The table lists the net spin moments per atom of 20 crystals that contain cobalt, calculated with PBEsol in GPAW. Mean atomic mass comes from the formula alone, not from the calculations.

| crystal | net moment per atom (μB) | mean atomic mass (u) |
|---|---|---|
| CoIr3 (Cmmm) | 0.00 | 159 |
| FeCo2Pt3 (P4/mmm) | 1.27 | 126 |
| NbCo2Pt (P4/mmm) | 0.18 | 101 |
| CoRh3Ru2 (P3m1) | 0.25 | 95 |
| CoAg (P4mm) | 0.81 | 83 |
| Co4AgPd3 (R-3m) | 0.98 | 83 |
| CoCuAg (P3m1) | 0.00 | 77 |
| ZrGaCo2 (Heusler) | 0.25 | 70 |
| TiNbCo6 (P-6m2) | 0.00 | 62 |
| Co4SiGe (Pmc2_1) | 0.18 | 56 |
| CrCo2Si (Heusler) | 1.00 | 49 |
| Co2Si (I4/mmm) | 0.47 | 49 |
| MnCoS (P4_2/mmc) | 1.51 | 49 |
| Co2Te3O8 (C2/c) | 0.46 | 48 |
| Al2Co3Ni (Amm2) | 0.64 | 48 |
| Al5Co3Cu4 (Cmm2) | 0.19 | 47 |
| FeCo6RuSi8 (R3) | 0.10 | 46 |
| FeCoO2 (P3m1) | 1.71 | 37 |
| Ti2Al5Co (P4/mmm) | 0.11 | 36 |
| MgCo4O8 (R3m) | 0.46 | 30 |

In this table, net spin moment per atom and mean atomic mass show no clear relation. Mean net spin moment per atom: 1.03 μB for the 3 crystals that contain iron, 0.44 μB for the rest.